Results for crystals that contain aluminium: bulk modulus and elastic constant C33

For 11 crystals that contain aluminium, the bulk modulus and elastic constant C33 were calculated with PBE using VASP 6.6.1, and the results are given below.

\begin{tabular}{lrrr}
\hline
crystal & structure & bulk modulus (GPa) & C33 (GPa) \\
\hline
Al2O3 & R-3c & 231.27 & 453.6 \\
AlCo2Ir & P4/mmm & 199.76 & 251.6 \\
MnAlNiPd & P4mm & 145.51 & 155.2 \\
Al3Mo2 & I4/mmm & 144.62 & 252.2 \\
Al3As2P & P3m1 & 72.12 & 144.8 \\
Al2InAsP2 & P3m1 & 68.60 & 139.2 \\
Al2In4As3P3 & P3m1 & 59.60 & 124.7 \\
AlInAs2 & R3m & 56.72 & 113.3 \\
AlGaIn2As4 & P-4m2 & 54.54 & 81.8 \\
Al3BiSbP & P3m1 & 51.77 & 107.2 \\
Al3GaSb3As & R3m & 51.33 & 104.4 \\
\hline
\end{tabular}

Where the elastic constant C33 is higher, the bulk modulus is usually higher too. Al3Mo2 has a higher elastic constant C33 than AlCo2Ir (252.2 GPa against 251.6 GPa), yet its bulk modulus is lower: 144.62 GPa against 199.76 GPa. Of all entries, Al2O3 has the highest bulk modulus, 231.27 GPa, and Al3GaSb3As the lowest, 51.33 GPa. For the 6 crystals that contain arsenic, the mean bulk modulus comes to 60.48 GPa. The remaining crystals average 154.59 GPa.